Listed below are 16 point defects in crystals that contain sulfur. Their gap between filled and empty levels and defect formation energy were calculated in GPAW with PBE.

| crystal | crystal structure | defect | gap between filled and empty levels (eV) | defect formation energy (eV) |
|---|---|---|---|---|
| Mn2AsPS6 | – | S vacancy (next to 1 P), sheet, cell of 29 atoms | 0.00 | 0.727 |
| Ge5Te4S | Cm | Ge vacancy (site 2 of 5), cell of 29 atoms | 0.00 | 0.430 |
| CdHgTeS | P3m1 | Te-on-S antisite, cell of 36 atoms | 0.00 | 0.010 |
| AlGaCu2S4 | P-3m1 | Ga vacancy, cell of 31 atoms | 0.00 | 3.844 |
| Cu2ZnSnS4 | I-4 | Sn vacancy, cell of 31 atoms | 0.00 | 3.088 |
| RuGeS | Pmn2_1 | Ge vacancy, cell of 23 atoms | 0.00 | 3.016 |
| HfTeS | – | Te vacancy, sheet, cell of 35 atoms | 0.00 | 2.205 |
| LiAuS | Fddd | Li interstitial, cell of 25 atoms | 0.00 | 0.181 |
| NiS | P4_2/mmc | H interstitial, cell of 33 atoms | 0.00 | -0.036 |
| BaFe2S4 | I4/m | Fe interstitial, cell of 29 atoms | 0.12 | 0.947 |
| Bi3SbTe3S3 | – | S vacancy (next to 5 Bi and 1 Sb), sheet, cell of 19 atoms | 0.31 | 1.663 |
| BaPbSeS | R3m | Pb interstitial, cell of 29 atoms | 0.60 | 2.280 |
| Cd2SeS | R3m | Se-on-S antisite, cell of 28 atoms | 0.62 | 0.023 |
| ScAlCS | Pmm2 | Al-on-Sc antisite, cell of 32 atoms | 0.69 | 0.809 |
| Na2AgBi3S6 | C2/m | Ag-on-Na antisite, cell of 24 atoms | 0.76 | 2.157 |
| ZnCdSeS | P3m1 | Se vacancy (next to 4 Zn), cell of 35 atoms | 0.90 | 3.391 |

Defect formation energy shows no clear dependence on gap between filled and empty levels among these crystals. The highest defect formation energy belongs to the Ga vacancy in AlGaCu2S4 at 3.844 eV, the lowest defect formation energy to the H interstitial in NiS at -0.036 eV. Neutral defects only, with energies taken relative to the pure elements as the source and sink of atoms.